## Surface energy, density of states near the Fermi level and work function of films that contain strontium

The table below lists the surface energy, density of states near the Fermi level and work function of 10 films that contain strontium, all calculated with PBEsol in VASP 6.6.1.

```
crystal           crystal structure    film  surface energy (J/m²)  DOS within 0.2 eV of the Fermi level (states/eV per atom)  work function (eV)
BaSr(010)                      Cmmm  10.1 Å                    0.4                                                      1.194                 2.6
SrZn2Ag(110)                 P4/mmm   9.7 Å                    0.4                                                      0.556                 3.0
SrMgCuSb2(11-20)               P3m1   6.7 Å                    0.5                                                      0.254                 3.5
SrLa(11-20)                 WC type   9.6 Å                    0.6                                                      1.856                 2.6
SrAg2As2(100)                P4/nmm   4.4 Å                    0.7                                                      0.480                 4.1
BaSrSi4(100)                  I-4m2   6.7 Å                    0.9                                                      0.449                 3.3
SrNi2As2(101)                I4/mmm  11.4 Å                    0.9                                                      0.615                 4.5
SrAl4(100)                   I4/mmm   4.4 Å                    1.0                                                      0.586                 3.8
SrPd2Ge2(100)                I4/mmm   6.5 Å                    1.0                                                      0.510                 3.7
SrRuO3(001)                    Pnma  11.1 Å                    1.3                                                      0.925                 4.5
```

In most cases, a crystal with a larger work function than another also has a higher surface energy. Among the departures from this tendency is SrAg2As2(100). Its work function of 4.1 eV exceeds the 3.7 eV of SrPd2Ge2(100), whereas its surface energy (0.7 J/m²) is lower than the 1.0 J/m² found for SrPd2Ge2(100). Another exception is found in SrNi2As2(101) and SrAl4(100). Here SrNi2As2(101) has the larger work function, 4.5 eV against 3.8 eV for SrAl4(100), while its surface energy of 0.9 J/m² is lower than that of SrAl4(100), which is 1.0 J/m².